### Calculated density, volume per atom and formation energy of crystals of space group Pmmm

The following 14 crystals of space group Pmmm are listed with their density, volume per atom and formation energy, as calculated with MACE-MPA-0 in the program MACE 0.3.16. The column for mean atomic mass is derived from the formula rather than from the calculations.

| crystal | density (g/cm³) | mean atomic mass (u) | volume per atom (Å³) | formation energy (eV/atom) |
|---|---|---|---|---|
| NiPdPt2 | 15.87 | 139 | 14.5 | -0.0486 |
| Co3Ni3Mo2 | 9.63 | 68 | 11.7 | 0.0242 |
| MgZnHg2O4 | 8.83 | 69 | 13.0 | -0.9849 |
| Hf3GeO8 | 8.45 | 61 | 12.1 | -3.1631 |
| ZrHfTa2O8 | 8.40 | 63 | 12.5 | -3.1338 |
| Nb3CN2 | 7.92 | 53 | 11.1 | -0.7994 |
| Zr2HfGeO8 | 6.30 | 47 | 12.3 | -3.0500 |
| ZrHfTi2O8 | 5.74 | 41 | 11.9 | -3.3360 |
| Sc3InN4 | 5.37 | 38 | 11.8 | -1.3876 |
| Ti4TaNbAl9Mo | 5.22 | 50 | 16.0 | -0.3552 |
| ZnGeB4 | 5.06 | 30 | 9.9 | 0.4488 |
| Ca3PbSe4 | 4.82 | 80 | 27.7 | -1.6609 |
| Y2PBrCl2 | 3.48 | 60 | 28.6 | -1.7864 |
| Al7Cu | 3.32 | 32 | 15.8 | -0.0172 |

No consistent pattern links the formation energy to the volume per atom in these data. A mean formation energy of -3.1707 eV/atom is found for the 4 crystals that contain hafnium, against -0.6567 eV/atom for all other entries.